Computed mean nearest-neighbour distance, longitudinal speed of sound, Debye temperature and effective hole mass for crystals that contain oxygen

The table below lists the mean nearest-neighbour distance, longitudinal speed of sound, Debye temperature and effective hole mass of 11 crystals that contain oxygen. I calculated all values with PBE in VASP.

```
crystal              mean nearest-neighbour distance (Å)  longitudinal speed of sound (km/s)  elastic Debye temperature (K)  hole mass (mₑ)
Li2O (antifluorite)                                2.003                                 9.3                          944.9           1.366
MgCdSn2O6 (R3)                                     2.094                                 5.8                          432.1           2.342
Na2NiO2 (I4/mmm)                                   1.965                                 4.3                          232.0           2.844
GeSn3O8 (Cmmm)                                     1.996                                 6.8                          543.6           1.489
BiAsO4 (Cmcm)                                      1.823                                 3.8                          276.9           0.615
Li2NbAsO6 (R-3)                                    1.899                                 8.2                          767.1           2.190
Hf2SiGeO8 (Cmmm)                                   1.888                                 7.1                          599.3           1.758
Li4SiO4 (Cmcm)                                     1.789                                 8.3                          760.3           2.790
TaNbB2O8 (I-4m2)                                   1.577                                 8.5                          767.8           1.883
SnO2 (I4_1/amd)                                    2.087                                 5.9                          396.1           4.375
BaNbAsO6 (P312)                                    1.986                                 5.4                          375.1           1.589
```

In most cases, the crystal with the higher Debye temperature also has the higher longitudinal speed of sound. Not every pair follows this. For MgCdSn2O6 the Debye temperature is 432.1 K and for SnO2 it is 396.1 K, so MgCdSn2O6 has the higher Debye temperature, yet the longitudinal speed of sound of MgCdSn2O6, 5.8 km/s, is lower than that of SnO2, 5.9 km/s. Among these crystals, the Debye temperature of Li2O is highest, at 944.9 K, while that of Na2NiO2 is lowest, at 232.0 K.